Here we have calculated the maximum zone-centre phonon frequency without LO shift and lattice parameter a for 16 crystals with the cubic Laves structure, using PBEsol as the method and VASP 6.6.1 as the program, and collected the results in a table.

| crystal | max. phonon at Γ, no LO shift (cm⁻¹) | a (Å) |
|---|---|---|
| KBi2 | 103 | 9.451 |
| HfHg2 | 219 | 7.943 |
| ScAu2 | 240 | 7.681 |
| ZnAu2 | 250 | 7.604 |
| LaRu2 | 239 | 7.599 |
| NaZn2 | 201 | 7.553 |
| HfIr2 | 272 | 7.320 |
| MgZn2 | 277 | 7.257 |
| NbOs2 | 264 | 7.222 |
| NbRu2 | 311 | 7.137 |
| YFe2 | 263 | 7.121 |
| NbZn2 | 341 | 7.027 |
| LuMn2 | 292 | 7.010 |
| LuCo2 | 279 | 6.949 |
| NbCo2 | 367 | 6.636 |
| Co2Mo | 416 | 6.527 |

In most cases, the crystal with the higher maximum zone-centre phonon frequency without LO shift of a pair is also the one whose lattice parameter a is smaller, so one property tends to fall as the other rises. The comparison of ScAu2 with NaZn2 goes against the trend. Although ScAu2 has the higher maximum zone-centre phonon frequency without LO shift of the two, 240 cm⁻¹ rather than 201 cm⁻¹, its lattice parameter a is larger: 7.681 Å against 7.553 Å. If we sort the table by lattice parameter a, KBi2 comes out on top with 9.451 Å, and Co2Mo sits at the bottom with 6.527 Å.